Here are bulk modulus, longitudinal speed of sound and Poisson's ratio for 10 crystals that contain magnesium. Every value was calculated with PBE, using the unnamed code.

\begin{tabular}{lrrr}
\hline
crystal & bulk modulus (GPa) & longitudinal speed of sound (km/s) & Poisson's ratio \\
\hline
MgPd3 (Cu3Au type) & 129.6 & 4.5 & 0.36 \\
Mg2ZnCdO4 (Amm2) & 102.3 & 5.7 & 0.37 \\
MgS2 (R-3m) & 57.6 & 6.0 & 0.35 \\
BaMg4Si3 (P4/mmm) & 51.6 & 6.1 & 0.18 \\
La2MgIn9 (P-3m1) & 45.3 & 3.4 & 0.28 \\
MgPb2Te2Se (P-3m1) & 43.8 & 3.3 & 0.28 \\
Mg2Zn3Te3Se2 (R3m) & 42.9 & 3.9 & 0.31 \\
K2MgSnF6 (C2/m) & 41.5 & 4.4 & 0.31 \\
MgIn3 (I4/mmm) & 37.1 & 2.8 & 0.40 \\
Li2MgHg (P4/mmm) & 30.3 & 3.2 & 0.27 \\
\hline
\end{tabular}

Of all entries, MgPd3 shows the highest bulk modulus, 129.6 GPa, and Li2MgHg the lowest, 30.3 GPa. There is a tendency for longitudinal speed of sound and bulk modulus to rise together: where the longitudinal speed of sound is higher, the bulk modulus is usually higher too. Against the tendency, BaMg4Si3 and MgPd3 stand the other way round in bulk modulus: BaMg4Si3 has the higher longitudinal speed of sound (6.1 km/s vs. 4.5 km/s), but a bulk modulus of 51.6 GPa, which is lower than 129.6 GPa.